Here are ionisation energy and band gap for 9 films that contain oxygen. All values come from r2SCAN+D3(BJ)-ATM calculations run in the unnamed code. Before these calculations, all structures had been relaxed with r2SCAN.

| crystal | crystal structure | film | ionisation energy (eV) | band gap (eV) |
|---|---|---|---|---|
| LiNbO2(11-20) | P6_3/mmc | 7.2 Å | 3.03 | 0.55 |
| ScIn2Cu3O6(010) | C2/m | 4.9 Å | 4.55 | 0.91 |
| LaYO3(10-10) | R32 | 6.9 Å | 4.58 | 3.23 |
| AlInCu2O4(10-10) | P-3m1 | 13.3 Å | 4.82 | 0.63 |
| MgZn4O5(110) | I4/mmm | 4.3 Å | 5.10 | 1.62 |
| KNa2AsO4(100) | I-42m | 5.7 Å | 6.20 | 4.00 |
| LiNbO3(001) | C2/c | 14.7 Å | 6.46 | 3.19 |
| ZrHf3O8(100) | Cmmm | 10.3 Å | 7.21 | 3.06 |
| TiO2(11-20) | P6_222 | 12.4 Å | 7.63 | 3.65 |

The band gap runs from 0.55 eV for LiNbO2(11-20) up to 4.00 eV for KNa2AsO4(100). In most cases the crystal with the larger band gap also has the higher ionisation energy. LaYO3(10-10) and MgZn4O5(110) don't fit this. The band gap of LaYO3(10-10) is larger (3.23 eV vs. 1.62 eV), but its ionisation energy of 4.58 eV is lower than the 5.10 eV of MgZn4O5(110).